Calculated densities of states near the Fermi level for crystals that contain platinum

The table lists 6 crystals that contain platinum together with their densities of states near the Fermi level, as calculated with mBEEF in VASP. All geometries come from an earlier relaxation with r2SCAN. The mean atomic mass in the table follows from the formula alone, so no calculation was needed for it.

```json
[
  {"crystal": "CoPtSiGe", "structure": "Pmc2_1", "mean atomic mass (u)": 88.7, "DOS within 0.2 eV of the Fermi level (states/eV per atom)": 0.19},
  {"crystal": "Al3PtRu2", "structure": "Cmmm", "mean atomic mass (u)": 79.7, "DOS within 0.2 eV of the Fermi level (states/eV per atom)": 0.21},
  {"crystal": "SrPt6B2", "structure": "P6/mmm", "mean atomic mass (u)": 142.2, "DOS within 0.2 eV of the Fermi level (states/eV per atom)": 0.27},
  {"crystal": "CaPt6B2", "structure": "P6/mmm", "mean atomic mass (u)": 136.9, "DOS within 0.2 eV of the Fermi level (states/eV per atom)": 0.28},
  {"crystal": "YPt6B2", "structure": "P6/mmm", "mean atomic mass (u)": 142.3, "DOS within 0.2 eV of the Fermi level (states/eV per atom)": 0.28},
  {"crystal": "AgPtBi2", "structure": "P-3m1", "mean atomic mass (u)": 180.2, "DOS within 0.2 eV of the Fermi level (states/eV per atom)": 0.35}
]
```

- As a rough rule here, the higher the mean atomic mass, the higher the density of states near the Fermi level.
- The trend does not hold for CoPtSiGe compared with Al3PtRu2. With 88.7 u against 79.7 u, CoPtSiGe has the higher mean atomic mass, but its density of states near the Fermi level of 0.19 states/eV per atom is lower than that of Al3PtRu2, which is 0.21 states/eV per atom.
- None of the other crystals reaches the density of states near the Fermi level of AgPtBi2, which is 0.35 states/eV per atom, and none goes below that of CoPtSiGe, which is 0.19 states/eV per atom.